## Calculated median optical transition energy and minimum direct gap for crystals that contain oxygen

This table covers median optical transition energy and minimum direct gap for 19 crystals that contain oxygen. The numbers come from calculations. They were run in GPAW with PBEsol.

\begin{tabular}{lrrr}
\hline
crystal & structure & median optical transition energy (eV) & minimum direct gap (eV) \\
\hline
MgSiO3 & R-3 & 12.8 & 6.15 \\
MgSiO3 & Cmcm & 12.8 & 4.86 \\
MgO & rock salt & 11.1 & 4.62 \\
Sc2Ge2O7 & C2/m & 8.5 & 4.29 \\
LuYO3 & Pnma & 8.3 & 4.25 \\
LaLuO3 & Pnma & 8.2 & 4.16 \\
Zr3HfO8 & I-42m & 8.3 & 4.10 \\
KNbO3 & R3m & 5.7 & 3.22 \\
Mg5ZnO6 & P-6m2 & 9.6 & 2.85 \\
AlAgO2 & R-3m & 4.8 & 2.77 \\
Ba2BiSbO6 & R-3 & 6.7 & 2.75 \\
AlCuO2 & P6\_3/mmc & 4.4 & 2.52 \\
Ba2TaBiO6 & C2/m & 6.4 & 2.39 \\
ZrSnPb2O6 & P4/mmm & 5.8 & 2.35 \\
Ba3PbO4 & Amm2 & 5.9 & 2.34 \\
ScTaSn2O6 & Fm-3m & 5.0 & 1.77 \\
BaSrAs2O6 & Cm & 6.6 & 1.62 \\
SiSn6O8 & F-43m & 4.7 & 1.59 \\
TaAlPb2O6 & P4/mmm & 5.9 & 1.39 \\
\hline
\end{tabular}

A higher median optical transition energy mostly goes with a larger minimum direct gap. The link is not strict. BaSrAs2O6 and AlAgO2 break this trend. BaSrAs2O6 has the higher median optical transition energy of the two, 6.6 eV against 4.8 eV. Yet its minimum direct gap is smaller: 1.62 eV against 2.77 eV. Group the crystals by whether they contain magnesium. The 4 that do average 11.6 eV in median optical transition energy. The others average 6.3 eV.